Computed volume per atom and density for crystals that contain carbon

The volume per atom and density given here for 7 crystals that contain carbon are results of PBE calculations run in VASP 6.6.1. The mean atomic mass is fixed by the formula of each crystal.

| crystal | structure | mean atomic mass (u) | volume per atom (Å³) | density (g/cm³) |
|---|---|---|---|---|
| SbC | rock salt | 66.9 | 14.61 | 7.60 |
| K3ErC2 | P-3m1 | 51.4 | 30.04 | 2.84 |
| CdC2 | Immm | 45.5 | 13.85 | 5.45 |
| TiC3 | I4/mcm | 21.0 | 13.57 | 2.57 |
| SiC | Imm2 | 20.0 | 10.51 | 3.17 |
| PC2 | Pnnm | 18.3 | 8.10 | 3.76 |
| BeC | P-1 | 10.5 | 6.70 | 2.60 |

Of all entries, K3ErC2 has the largest volume per atom (30.04 Å³) and BeC the smallest volume per atom (6.70 Å³). Crystals with a larger volume per atom tend to have a higher mean atomic mass. The tendency does not hold for K3ErC2 and SbC. Although K3ErC2 has a larger volume per atom, 30.04 Å³ against 14.61 Å³, its mean atomic mass of 51.4 u is lower than the 66.9 u of SbC.